We begin with a table of 10 crystals that contain hafnium and their formation energy, Debye temperature and elastic constant C11. The values come from calculations with r2SCAN, carried out in the unnamed plane-wave code.

| crystal | structure | formation energy (eV/atom) | elastic Debye temperature (K) | C11 (GPa) |
|---|---|---|---|---|
| Zr2HfTiN4 | P4/mmm | -1.89 | 656 | 588.21 |
| ZrHf2TiN4 | I-4m2 | -1.89 | 604 | 583.82 |
| ZrHfTi2N4 | I-4m2 | -1.89 | 689 | 574.90 |
| Hf2TaC2N | P-3m1 | -1.33 | 556 | 537.70 |
| ZrHf2CN2 | P-3m1 | -1.70 | 581 | 503.44 |
| HfNbN | P4/nmm | -1.24 | 448 | 357.01 |
| ZrHfBe10 | P6/mmm | -0.26 | 763 | 266.71 |
| HfPtSi | half-Heusler | -1.11 | 311 | 246.94 |
| CaMgHf2P4 | P4/mmm | -1.11 | 416 | 226.57 |
| HfZn3Ga3 | R-3m | -0.19 | 326 | 189.02 |

The elastic constant C11 and the formation energy tend to move in opposite directions: where the elastic constant C11 is higher, the formation energy is mostly lower. An exception is ZrHfBe10. Its elastic constant C11 (266.71 GPa) is higher than that of CaMgHf2P4 (226.57 GPa), while its formation energy (-0.26 eV/atom) is higher than that of CaMgHf2P4 (-1.11 eV/atom). If we take the 6 crystals that contain nitrogen, their mean formation energy is -1.66 eV/atom. For the remaining crystals it is -0.67 eV/atom.

The calculations describe each crystal as if it existed, but they do not show that it can be made, and some of these crystals exist only on paper.